Table of band gap and effective hole mass, crystals that contain sodium

For 6 crystals that contain sodium I calculated band gap and effective hole mass with PBE. The runs were done in SIESTA 5.4.2, and the results are in the table. Before these calculations, all crystal structures were relaxed with PBEsol. The mean atomic mass is not a calculated result. It follows directly from the formula.

```
crystal      structure  band gap (eV)  mean atomic mass (u)  hole mass (mₑ)
NaLiTa2O6           R3            3.3                  48.8            2.61
NaFeS2O8          C2/m            0.8                  22.6            1.70
NaInS2           I-42d            2.2                  50.5            0.67
NaGaS2           I-42d            2.8                  39.2            0.64
Na3Li3I2Cl4       P2/m            3.1                  40.4            0.63
NaSi              C2/c            1.1                  25.5            0.62
```

There is a positive tendency between mean atomic mass and band gap. Where the mean atomic mass is higher, the band gap is mostly larger too. Compare NaInS2 with Na3Li3I2Cl4: mean atomic mass 50.5 u against 40.4 u, so NaInS2 has the higher mean atomic mass. Its band gap, 2.2 eV, is still smaller than the 3.1 eV of Na3Li3I2Cl4. Of all entries, NaLiTa2O6 has the largest band gap, at 3.3 eV. NaFeS2O8 has the smallest, at 0.8 eV.